# Computed density of states near the Fermi level and maximum atomic spin moment of point defects in crystals that contain cobalt

All values in the following table come from BLYP calculations in SIESTA and give the density of states near the Fermi level and maximum atomic spin moment of 6 point defects in crystals that contain cobalt. Structure relaxation was done separately with PBEsol before the calculations shown here.

| crystal | crystal structure | defect | DOS within 0.4 eV of the Fermi level (states/eV per atom) | max. spin moment of an atom (μB) |
|---|---|---|---|---|
| FeCo | P3m1 | 8.33% Ni | 1.315 | 2.284 |
| Co7Ag3Rh2 | P3m1 | 14.3% Al | 0.947 | 1.780 |
| Al4Co2NiIr | Pmm2 | Co-on-Ni antisite, cell of 32 atoms | 0.457 | 0.376 |
| FeCoNiPt | Pmmm | 25% Al | 0.821 | 2.784 |
| TiTaCoRu | P4mm | 25% Ni | 0.882 | 0.983 |
| HfCo2 | cubic Laves | Co-on-Hf antisite, cell of 24 atoms | 1.335 | 0.964 |

FeCoNiPt with 25% Al shows the largest maximum atomic spin moment in this set, 2.784 μB, and the Co-on-Ni antisite in Al4Co2NiIr the smallest, 0.376 μB. Knowing the density of states near the Fermi level of a crystal here does not tell you much about its maximum atomic spin moment, since the two are not related in any obvious way. Although the density of states near the Fermi level of FeCo with 8.33% Ni (1.315 states/eV per atom) is almost equal to that of the Co-on-Hf antisite in HfCo2 (1.335 states/eV per atom), the two crystals differ markedly in maximum atomic spin moment: 2.284 μB against 0.964 μB.